The table lists change in volume per atom and distance to the site's neighbours for 13 titanium-doped crystals, calculated with MACE-MPA-0 in MACE.

```
crystal,crystal structure,defect,change in volume (%),mean distance to neighbours (Å)
TaVO5,P4/nmm,"Ti-doped, cell of 28 atoms",0.66,1.822
BiVO4,I4_1/amd,"Ti-doped, cell of 36 atoms",0.80,1.832
TaNbO5,Immm,"Ti-doped, cell of 28 atoms",-1.03,1.956
AlGa2N3,Immm,"Ti-doped, cell of 30 atoms",0.64,2.112
Ga3Sb2As,Pm,"Ti-doped, cell of 24 atoms",0.53,2.655
MnIr,P4/mmm,"Ti-doped, cell of 32 atoms",0.94,2.719
TaMo4,I4/m,"Ti-doped, cell of 25 atoms",-0.48,2.763
TaRu,R-3m,"Ti-doped, cell of 32 atoms",-0.49,2.820
ZrReSi,P-62m,"Ti-doped, cell of 27 atoms",-1.07,2.835
HfZn2,cubic Laves,"Ti-doped, cell of 24 atoms",-1.03,3.046
HfAl2,P6_3/mmc,"Ti-doped, cell of 36 atoms",-0.59,3.112
ZrHfW4,F-43m,"Ti-doped, cell of 24 atoms",-0.72,3.178
NaBi,P4/mmm,"Ti-doped, cell of 32 atoms",-1.19,3.329
```

The largest change in volume per atom in the table belongs to Ti-doped MnIr (0.94 %), the smallest to Ti-doped NaBi (-1.19 %). As a rule, though not without exceptions, the change in volume per atom is smaller for crystals whose distance to the site's neighbours is larger. The tendency does not hold for Ti-doped TaMo4 and Ti-doped TaNbO5. Although the distance to the site's neighbours of Ti-doped TaMo4 is larger (2.763 Å compared with 1.956 Å), its change in volume per atom of -0.48 % is larger than the -1.03 % of Ti-doped TaNbO5. Likewise, Ti-doped ZrHfW4 has the larger distance to the site's neighbours when set against Ti-doped ZrReSi, at 3.178 Å versus 2.835 Å, while its change in volume per atom, at -0.72 %, is larger than the -1.07 % of Ti-doped ZrReSi.